Computed birefringence and density for crystals that contain titanium

For 7 crystals that contain titanium I computed the birefringence and density with LDA. The calculations were carried out in VASP, and the table summarizes the results.

| crystal | structure | birefringence, extraordinary less ordinary index | density (g/cm³) |
|---|---|---|---|
| Ba2HfTiO6 | P4mm | -0.068 | 7.5 |
| ZrTiGe2O6 | I4mm | -0.054 | 5.0 |
| TiO2 | I4_1/amd | -0.118 | 4.0 |
| Hf4TiSi2SnO16 | P-4m2 | 0.134 | 7.3 |
| Sr2TiSnO6 | I4/m | 0.020 | 6.0 |
| ZrTiPb2O6 | I4mm | -0.057 | 8.3 |
| Ca2TiSnO6 | I4/m | 0.029 | 5.0 |

Of the crystals in the table, ZrTiPb2O6 has the highest density, 8.3 g/cm³, and TiO2 has the lowest, 4.0 g/cm³. I see no systematic connection between the density and the birefringence in these data.